### Calculated minimum direct gap and ionisation energy of films that contain antimony

Calculations with HSE06 in VASP give the minimum direct gap and ionisation energy of the 7 films that contain antimony collected in the table. Before these calculations, the structures were relaxed with PBEsol.

```
crystal            crystal structure                    film  minimum direct gap (eV)  ionisation energy (eV)
Sb2O3(001)                      Pccn                  10.8 Å                      3.1                   6.019
Al5Sb3P2(11-20)                    –  11 Å, P at the surface                      2.0                   5.779
Al3GaSb3P(010)                    Cm                   4.2 Å                      2.2                   5.649
GaInSbAs(11-20)                 P3m1                   4.3 Å                      2.2                   5.601
AlIn2Sb2As(11-20)               P3m1                   4.4 Å                      2.1                   5.404
Ga2SbP(110)                        –   9 Å, P at the surface                      1.2                   5.224
AlIn2Sb2P(010)                  Imm2                   8.8 Å                      1.1                   4.916
```

Crystals with a higher ionisation energy mostly have a larger minimum direct gap as well. An exception is Al5Sb3P2(11-20): its ionisation energy is higher than that of GaInSbAs(11-20) (5.779 eV against 5.601 eV), yet its minimum direct gap is smaller (2.0 eV against 2.2 eV).